Computed maximum atomic spin moments across crystals that contain oxygen

Using VASP with HSEsol, we computed the maximum atomic spin moments for a set of 12 crystals that contain oxygen, listed in the table that follows. The crystal structures were relaxed beforehand with PBEsol. The column with the mean atomic mass needs no calculation, since it follows from the chemical formula.

| crystal | structure | mean atomic mass (u) | max. spin moment of an atom (μB) |
|---|---|---|---|
| HfVO4 | Pc | 48.90 | 1.00 |
| FeHO2 | Pmn2_1 | 22.21 | 1.00 |
| VAuSeO | Pmm2 | 85.72 | 1.74 |
| NbVO4 | I-4m2 | 34.64 | 1.85 |
| CrSnO4 | Cmmm | 39.12 | 2.29 |
| Sr2MnNiO6 | P4/mmm | 38.49 | 2.72 |
| Nd2VZnO6 | P4/mmm | 50.08 | 2.85 |
| CsLiMn3O6 | C2 | 36.42 | 3.69 |
| Li2MnO2F | Cc | 19.97 | 3.76 |
| Sr2FeRuO6 | P4/mmm | 42.81 | 3.96 |
| VMnB2O6 | R-3 | 22.35 | 4.28 |
| Sr2MnWO6 | Fm-3m | 51.00 | 4.40 |

We see no clear connection between the maximum atomic spin moment and the mean atomic mass across these crystals. For the 5 entries that contain manganese, the mean maximum atomic spin moment comes to 3.77 μB, while the remaining crystals average 2.10 μB.